**Crystals of space group I-4m2: calculated elastic constant C11, minimum direct gap and minimum optical phonon frequency**

The table contains 14 crystals of space group I-4m2. For each crystal it shows the elastic constant C11, minimum direct gap and minimum optical phonon frequency, calculated with r2SCAN in the unnamed plane-wave code.

```
crystal     C11 (GPa)  minimum direct gap (eV)  min. optical phonon at Γ (cm⁻¹)
Ga3SbAs2        128.2                    0.458                               63
Li2LuInO4       200.0                    3.170                               84
MgCd2Se2S        81.8                    1.849                               50
ZnHg4S5          90.2                    0.162                               14
In3SbP2         105.0                    0.317                               46
Li2ScInO4       256.9                    4.103                              134
ZrGeO4          317.3                    4.075                              155
TiSi2C3         424.0                    1.119                              225
LuNbSiGeO8      391.5                    3.481                              110
Si4SnC5         469.1                    1.565                              145
In5As2P3        113.7                    0.616                               47
Si2Ge3Sn        149.8                    0.437                               70
Si4Ge5Sn        160.7                    0.440                               58
Y2ScInN4        316.1                    1.221                               55
```

The highest elastic constant C11 in the table belongs to Si4SnC5 (469.1 GPa), and the lowest to MgCd2Se2S (81.8 GPa). As a rule of thumb for this table, the higher the minimum optical phonon frequency, the higher the elastic constant C11. Not every pair of crystals follows it. Compare Si2Ge3Sn and Y2ScInN4. Si2Ge3Sn has the higher minimum optical phonon frequency, 70 cm⁻¹ against 55 cm⁻¹. Its elastic constant C11, however, is lower: 149.8 GPa against 316.1 GPa. If we take the 5 crystals that contain silicon, their average elastic constant C11 is 319.0 GPa. The remaining crystals average 178.8 GPa. Keep in mind that a calculated crystal is not necessarily one that can be made. Some of the crystals here exist only on paper.